For 10 crystals of space group Aea2 that contain oxygen, the formation energy, maximum atomic spin moment and lattice parameter a were calculated in VASP at the PBE+U level and are listed in the table. Unlike the other columns, the mean atomic mass needs no calculation and follows from the formula.

```
crystal     mean atomic mass (u)  formation energy (eV/atom)  max. spin moment of an atom (μB)  a (Å)
BaGd2Ta2O9                  68.4                       -3.57                               6.8  5.611
Sr3TaMnO7                   50.9                       -3.10                               3.9  5.633
Ba3NbMnO7                   56.0                       -2.98                               3.9  5.797
Sr3TaCoO7                   51.2                       -2.95                               2.9  5.588
Sr3NbCoO7                   43.9                       -2.85                               2.9  5.539
Sr3VCoO7                    40.4                       -2.64                               2.9  5.452
NbCr2O6                     32.5                       -2.35                               2.7  5.349
MnCu5O4                     43.7                       -0.82                               4.5  4.745
CoCu5O4                     44.1                       -0.68                               2.6  4.709
FeAg5O4                     65.9                       -0.55                               4.2  5.612
```

The mean atomic mass mostly follows the lattice parameter a. A crystal whose lattice parameter a is larger usually also has a higher mean atomic mass. Sr3VCoO7 goes against this tendency. Its lattice parameter a is larger than that of CoCu5O4 (5.452 Å against 4.709 Å), yet its mean atomic mass is lower (40.4 u against 44.1 u).

A calculated structure is not proof that a crystal can be made. Several of the crystals here are known only from calculations.